### A table of band gap and birefringence for crystals that contain oxygen

The table below lists the band gap and birefringence of 10 crystals that contain oxygen, all calculated with LDA in VASP.

| crystal | structure | band gap (eV) | birefringence, extraordinary less ordinary index |
|---|---|---|---|
| SrCaTi2O6 | I-42m | 2.2 | 0.0119 |
| MgO | Pm-3n | 2.9 | 0.0000 |
| Na3ClO | Pm-3m | 2.2 | 0.0000 |
| MgTiO3 | I4/mcm | 2.1 | -0.0218 |
| AlGaO3 | R32 | 4.3 | -0.0266 |
| ZrTiGe2O6 | I4mm | 1.4 | -0.0539 |
| ScAlO3 | R32 | 4.3 | -0.0673 |
| La2YAlO6 | R-3 | 4.3 | -0.1069 |
| KNbO3 | P4mm | 1.5 | -0.1403 |
| TaAlO4 | P-4m2 | 3.0 | -0.2856 |

SrCaTi2O6 comes out with the highest birefringence in the table, 0.0119, while TaAlO4 has the lowest, -0.2856. For these crystals, the birefringence does not follow the band gap in any obvious way. For the 4 crystals in the table that contain aluminium, the mean birefringence comes to -0.1216. For all the others it is -0.0340. The band gaps here come from LDA, which usually gives values smaller than measured ones.